Crystals of space group C2/m that contain oxygen: transverse speed of sound and shear modulus

This table contains calculated transverse speed of sound and shear modulus for 11 crystals of space group C2/m that contain oxygen. Method: HSE06. Program: unnamed code.

| crystal | transverse speed of sound (km/s) | shear modulus (GPa) |
|---|---|---|
| ScIn2Cu3O6 | 2.7 | 42.1 |
| Sc2InCu3O6 | 2.9 | 45.0 |
| MgSb2O6 | 3.0 | 49.9 |
| CaMg2Hg3O6 | 1.9 | 27.4 |
| MgAs2O6 | 3.1 | 37.8 |
| MgNb2O6 | 3.2 | 46.7 |
| LaGa2Ag3O6 | 2.4 | 39.2 |
| Sr4MnCuO6 | 3.0 | 47.8 |
| NbO2 | 3.5 | 62.7 |
| MgTa2O6 | 2.5 | 44.8 |
| Ca2MgHg3O6 | 1.8 | 23.4 |

The table shows a tendency for the shear modulus to be higher in crystals whose transverse speed of sound is higher. Against the trend, MgAs2O6, although its transverse speed of sound (3.1 km/s) is higher than that of Sc2InCu3O6 (2.9 km/s), has a shear modulus of 37.8 GPa, which is lower than the 45.0 GPa of Sc2InCu3O6.

A further exception is MgNb2O6: its transverse speed of sound is higher than that of MgSb2O6 (3.2 km/s against 3.0 km/s), yet its shear modulus is lower (46.7 GPa against 49.9 GPa). Of all entries, NbO2 has the highest shear modulus, 62.7 GPa, and Ca2MgHg3O6 the lowest shear modulus, 23.4 GPa.